Crystals of space group P-43m that contain arsenic: Young's modulus and lattice parameter a

The table below lists the Young's modulus and lattice parameter a of 9 crystals of space group P-43m that contain arsenic, and every value in it was calculated with SevenNet-0 in SevenNet 0.13.0.

| crystal | Young's modulus (GPa) | a (Å) |
|---|---|---|
| In4Bi3As | 27 | 6.7018 |
| GaIn3As4 | 53 | 6.0839 |
| Al4SbAs3 | 69 | 5.8444 |
| Y4ZnAs4O | 81 | 6.0984 |
| Ga4As3P | 75 | 5.6813 |
| Al4Sb3As | 53 | 6.0988 |
| Al4AsP3 | 90 | 5.5575 |
| In4BiAs3 | 35 | 6.3611 |
| Ga3InAs4 | 60 | 5.8608 |

The lattice parameter a and the Young's modulus generally move in opposite directions here: where the lattice parameter a is larger, the Young's modulus is usually lower. We should not expect the rule to hold for every pair. For Y4ZnAs4O and Al4SbAs3, the lattice parameter a values are 6.0984 Å and 5.8444 Å, so Y4ZnAs4O has the larger one, but the Young's modulus values are 81 GPa and 69 GPa, and the Young's modulus of Y4ZnAs4O is higher. Looking only at the lattice parameter a, we could hardly tell GaIn3As4 (6.0839 Å) from Y4ZnAs4O (6.0984 Å). Their Young's modulus, on the other hand, is clearly different, with 53 GPa and 81 GPa. Of all the crystals listed, Al4AsP3 has the highest Young's modulus (90 GPa) and In4Bi3As the lowest (27 GPa).